We calculated the elastic constant C44 and transverse speed of sound of 16 crystals of space group R3m that contain nitrogen with PBEsol, running the unnamed code, and the values are set out in the table below.

```
crystal,C44 (GPa),transverse speed of sound (km/s)
ZrTi2NbN4,218.34,5.021
SiGe4SnN8,148.69,5.038
Ti2SiN,148.68,5.110
AlGa4N5,93.02,4.399
YSc2In2N5,87.51,4.076
VWN,85.17,2.836
ZrHf2N4,81.43,3.160
Al3GaInN5,76.67,4.415
AlIn3N4,49.90,3.098
GaIn3N4,49.51,2.928
AlIn4N5,48.73,3.007
Ga5AsP3N,44.36,3.144
Al5AsP3N,37.46,3.632
ZnAlSeN,35.77,3.153
InBSbN,32.08,2.763
In5AsP3N,26.16,2.341
```

Crystals with a higher transverse speed of sound tended to have a higher elastic constant C44 as well. One exception was Al5AsP3N: its transverse speed of sound was higher than that of VWN (3.632 km/s against 2.836 km/s), yet its elastic constant C44, 37.46 GPa, was lower than the 85.17 GPa of VWN.

Calculations of this kind did not show whether all of these crystals could be made, and some of them existed only on paper.